Calculated density of states near the Fermi level and Fermi velocity of 15 crystals that contain hafnium are given below. Method: LDA. Program: FLEUR. Before these calculations, all structures had been relaxed with PBEsol. The column of mean atomic mass follows directly from each formula.

| crystal | DOS within 0.2 eV of the Fermi level (states/eV per atom) | mean Fermi velocity (×10⁵ m/s) | mean atomic mass (u) |
|---|---|---|---|
| ZrHfN2 (P-6m2) | 0.26 | 4.793 | 74.4 |
| HfNbC2 (P4/mmm) | 0.30 | 7.026 | 73.9 |
| HfTaCN (P4/mmm) | 0.30 | 9.246 | 96.4 |
| HfTaN2 (P-6m2) | 0.32 | 4.950 | 96.9 |
| HfGa2 (P6/mmm) | 0.38 | 5.940 | 106.0 |
| HfTiN2 (P4/mmm) | 0.39 | 7.611 | 63.6 |
| HfH2 (fluorite) | 0.41 | 2.839 | 60.2 |
| HfNbSiC (P4/mmm) | 0.42 | 5.064 | 77.9 |
| HfTiAsC (P4/mmm) | 0.42 | 5.359 | 78.3 |
| HfWSnC (R3m) | 0.50 | 4.828 | 123.3 |
| LiHf2 (I4/mmm) | 0.57 | 4.225 | 121.3 |
| HfMoC (P3m1) | 0.68 | 2.212 | 95.5 |
| Hf2Zn (I4/mmm) | 0.79 | 3.803 | 140.8 |
| HfTa (Cmmm) | 1.60 | 4.324 | 179.7 |
| HfTiSi (half-Heusler) | 1.90 | 1.944 | 84.8 |

Fermi velocity and density of states near the Fermi level tend to move in opposite directions: where Fermi velocity is higher, density of states near the Fermi level is mostly lower. One exception: HfTiN2, with Fermi velocity 7.611 ×10⁵ m/s, has a density of states near the Fermi level of 0.39 states/eV per atom, while ZrHfN2, with Fermi velocity 4.793 ×10⁵ m/s, has 0.26 states/eV per atom. So HfTiN2 has the higher Fermi velocity but its density of states near the Fermi level is higher. The same departure occurs for HfWSnC relative to HfH2: with Fermi velocity at 4.828 ×10⁵ m/s against 2.839 ×10⁵ m/s, the density of states near the Fermi level of HfWSnC is higher, at 0.50 states/eV per atom against 0.41 states/eV per atom. Density of states near the Fermi level: maximum 1.90 states/eV per atom (HfTiSi), minimum 0.26 states/eV per atom (ZrHfN2).